## Computed ionisation energy and band gap across films with (0001) faces

The calculations used revTPSS in VASP and cover 8 films with (0001) faces. For each, the table gives the ionisation energy and band gap. All structures were first relaxed with PBEsol, a method other than the one used here.

| crystal | crystal structure | film | ionisation energy (eV) | band gap (eV) |
|---|---|---|---|---|
| SiO2(0001) | P3_121 | 9.1 Å | 8.4 | 4.0 |
| GeO2(0001) | P3_121 | 5.7 Å | 8.2 | 2.4 |
| Si5Se2O8(0001) | – | 9 Å, Se at the surface | 6.6 | 2.7 |
| MgSnO3(0001) | R-3 | 18.8 Å | 6.1 | 3.0 |
| Si3N4(0001) | – | 7 Å, N at the surface | 5.8 | 2.1 |
| Si15Sb2N18(0001) | – | 7 Å, Sb at the surface | 5.3 | 1.6 |
| SrCd2As2(0001) | P-3m1 | 14.7 Å | 4.1 | 0.4 |
| Na3Sb(0001) | P6_3/mmc | 14.2 Å | 2.8 | 0.7 |

The highest ionisation energy in the table belongs to SiO2(0001), at 8.4 eV, and the lowest ionisation energy to Na3Sb(0001), at 2.8 eV. In most cases, the crystals with the larger band gap also have the higher ionisation energy. The tendency does not hold for MgSnO3(0001) and GeO2(0001). Although MgSnO3(0001) has a larger band gap, 3.0 eV compared with 2.4 eV, its ionisation energy of 6.1 eV is lower than the 8.2 eV of GeO2(0001). The 4 crystals that contain oxygen have a mean ionisation energy of 7.3 eV, compared with 4.5 eV for the others.